**Calculated Fermi velocities of crystals of two elements**

We calculated the Fermi velocities of 11 crystals of two elements with PBE, using FLEUR MaX-R8.1. The results are collected in the table. All structures come from a preceding relaxation carried out with PBEsol. One column, the mean atomic mass, comes from the formula rather than from the calculations.

```json
[
  {"crystal": "InGe", "structure": "CsCl type", "mean Fermi velocity (×10⁵ m/s)": 12.4, "mean atomic mass (u)": 93.72},
  {"crystal": "NaSb", "structure": "P4/mmm", "mean Fermi velocity (×10⁵ m/s)": 11.8, "mean atomic mass (u)": 72.38},
  {"crystal": "ZrOs", "structure": "CsCl type", "mean Fermi velocity (×10⁵ m/s)": 9.4, "mean atomic mass (u)": 140.73},
  {"crystal": "YSn3", "structure": "Cu3Au type", "mean Fermi velocity (×10⁵ m/s)": 7.2, "mean atomic mass (u)": 111.26},
  {"crystal": "TiMo", "structure": "CsCl type", "mean Fermi velocity (×10⁵ m/s)": 4.3, "mean atomic mass (u)": 71.91},
  {"crystal": "CoSi", "structure": "P6_3/mmc", "mean Fermi velocity (×10⁵ m/s)": 3.5, "mean atomic mass (u)": 43.51},
  {"crystal": "MoAs", "structure": "I4_1md", "mean Fermi velocity (×10⁵ m/s)": 3.4, "mean atomic mass (u)": 85.44},
  {"crystal": "Fe3Pt", "structure": "Cu3Au type", "mean Fermi velocity (×10⁵ m/s)": 3.2, "mean atomic mass (u)": 90.65},
  {"crystal": "Fe2Pt", "structure": "P-3m1", "mean Fermi velocity (×10⁵ m/s)": 2.9, "mean atomic mass (u)": 102.26},
  {"crystal": "AlFe3", "structure": "Cu3Au type", "mean Fermi velocity (×10⁵ m/s)": 2.8, "mean atomic mass (u)": 48.63},
  {"crystal": "DyAl", "structure": "CsCl type", "mean Fermi velocity (×10⁵ m/s)": 0.4, "mean atomic mass (u)": 94.74}
]
```

In this table, the mean atomic mass and the Fermi velocity show no clear relation.